**Crystals of space group I4_1/amd, densities from calculation**

The table lists the densities of 12 crystals of space group I4_1/amd, calculated with MACE-MPA-0 in MACE 0.3.16. The mean atomic mass is not a calculated quantity. It follows directly from the chemical formula.

<table>
<tr><th>crystal</th><th>mean atomic mass (u)</th><th>density (g/cm³)</th></tr>
<tr><td>NaYO2</td><td>36</td><td>4.25</td></tr>
<tr><td>NiCu</td><td>61</td><td>8.91</td></tr>
<tr><td>ScGaN2</td><td>36</td><td>5.56</td></tr>
<tr><td>In</td><td>115</td><td>6.76</td></tr>
<tr><td>ZrSnO4</td><td>46</td><td>5.52</td></tr>
<tr><td>YVO4</td><td>34</td><td>4.05</td></tr>
<tr><td>IrO2</td><td>75</td><td>9.65</td></tr>
<tr><td>ZrS2</td><td>52</td><td>3.58</td></tr>
<tr><td>ScAlN2</td><td>25</td><td>4.13</td></tr>
<tr><td>ScInN2</td><td>47</td><td>6.37</td></tr>
<tr><td>CaCrO4</td><td>26</td><td>3.00</td></tr>
<tr><td>DyNbO4</td><td>53</td><td>5.85</td></tr>
</table>

In most cases the mean atomic mass is higher where the density is higher. Compared with ZrS2, ScGaN2 has a higher density (5.56 g/cm³ against 3.58 g/cm³), while its mean atomic mass is lower (36 u against 52 u). ZrS2 is the less dense of the two even though its atoms are heavier. The reason is volume: its volume per atom is 23.99 Å³, compared with 10.66 Å³ for ScGaN2, and density equals mean atomic mass divided by volume per atom. IrO2 has the highest density in the table (9.65 g/cm³), and CaCrO4 has the lowest density (3.00 g/cm³).